Calculated values of work function and density of states near the Fermi level for 11 films that contain titanium are collected in the table. The calculations used WC in Quantum ESPRESSO. All structures come from an earlier relaxation with r2SCAN, a different method.

```
crystal        crystal structure    film  work function (eV)  DOS within 0.2 eV of the Fermi level (states/eV per atom)
TiMoSi2(100)              Pmn2_1   7.9 Å                4.38                                                       0.73
TiVCN(110)                P4/mmm  10.4 Å                3.79                                                       0.59
TiC(001)               rock salt  12.9 Å                4.58                                                       0.14
TiAl2(001)              I4_1/amd  18.1 Å                4.30                                                       0.45
TiSb2(101)                I4/mcm  10.8 Å                4.31                                                       0.66
TiAlNi2(110)             Heusler   8.2 Å                4.29                                                       0.72
Ti2Mo3(100)                 C2/m   6.3 Å                3.41                                                       1.30
TiCoSiGe(100)             Pmn2_1   7.6 Å                4.53                                                       0.75
TiMo(010)                   Cmmm   4.6 Å                4.68                                                       1.29
TiGe2(010)                  Fddd  10.7 Å                4.62                                                       0.52
TiAu4(110)                  I4/m  13.7 Å                5.10                                                       0.55
```

Of the crystals in the table, TiAu4(110) has the largest work function, 5.10 eV, and Ti2Mo3(100) the smallest work function, 3.41 eV. No clear link between the density of states near the Fermi level and the work function can be seen here.